Longitudinal speed of sound, minimum direct gap and Young's modulus of crystals that contain tin

Below, 13 crystals that contain tin with their longitudinal speed of sound, minimum direct gap and Young's modulus, each value calculated at the r2SCAN level in VASP.

| crystal | structure | longitudinal speed of sound (km/s) | minimum direct gap (eV) | Young's modulus (GPa) |
|---|---|---|---|---|
| TiRu2Sn | Heusler | 6.2 | 0.3 | 307 |
| ZrFe2Sn | Heusler | 6.2 | 0.5 | 288 |
| Hf2SiSnO8 | Pmmm | 7.0 | 2.6 | 284 |
| CaSnO3 | cubic perovskite | 7.5 | 3.6 | 243 |
| SnO2 | Pbca | 6.6 | 2.0 | 210 |
| ZrNiSn | half-Heusler | 5.5 | 1.1 | 201 |
| TiNiSn | half-Heusler | 5.7 | 1.3 | 193 |
| Si7Sn | P-43m | 7.4 | 0.4 | 147 |
| PdSnS | Pca2_1 | 4.9 | 0.4 | 131 |
| Si2Sn | I-4m2 | 5.9 | 0.5 | 119 |
| SiSn | I2_12_12_1 | 5.1 | 0.5 | 103 |
| SnPb2S3 | P-3m1 | 3.9 | 0.3 | 83 |
| SiSn | R-3m | 4.6 | 0.7 | 72 |

Crystals with a higher Young's modulus tend to have a higher longitudinal speed of sound as well, though not without exceptions. TiRu2Sn and Si7Sn do not fit the tendency. The Young's modulus of TiRu2Sn is higher (307 GPa against 147 GPa), while its longitudinal speed of sound is lower (6.2 km/s against 7.4 km/s).

Mean Young's modulus: 246 GPa for the 3 crystals that contain oxygen, 164 GPa for the remaining ones. Of all entries, TiRu2Sn has the highest Young's modulus, at 307 GPa. SiSn (R-3m) has the lowest, at 72 GPa.